### Calculated formation energy, minimum direct gap, volume per atom and density of crystals of two elements

Listed below are 9 crystals of two elements together with their formation energy, minimum direct gap, volume per atom and density. These quantities were computed at the BEEF-vdW level, and VASP 6.6.1 was used for all calculations.

```
crystal     structure  formation energy (eV/atom)  minimum direct gap (eV)  volume per atom (Å³)  density (g/cm³)
Mg2C     antifluorite                        0.21                      1.3                 13.58              2.5
SiSe2          C222_1                       -0.29                      1.9                 29.68              3.5
InO            I4/mmm                       -1.36                      0.3                 19.25              5.6
GaO            I4/mmm                       -1.54                      1.2                 14.38              5.0
MgO               R3m                       -2.74                      3.6                 12.28              2.7
Ta2O5            Pbam                       -2.81                      3.1                 17.47              6.0
Ta2O5            Cmmm                       -2.87                      2.9                 14.19              7.4
La2O3             R-3                       -3.45                      3.9                 19.26              5.6
La2O3           P-3m1                       -3.52                      4.0                 16.84              6.4
```

Of all entries, Mg2C shows the highest formation energy (0.21 eV/atom) and La2O3 (P-3m1) the lowest (-3.52 eV/atom). Crystals with a higher formation energy tend to have a smaller minimum direct gap. Contrary to this tendency, Mg2C has a higher formation energy than InO (0.21 eV/atom against -1.36 eV/atom), while its minimum direct gap is larger (1.3 eV against 0.3 eV).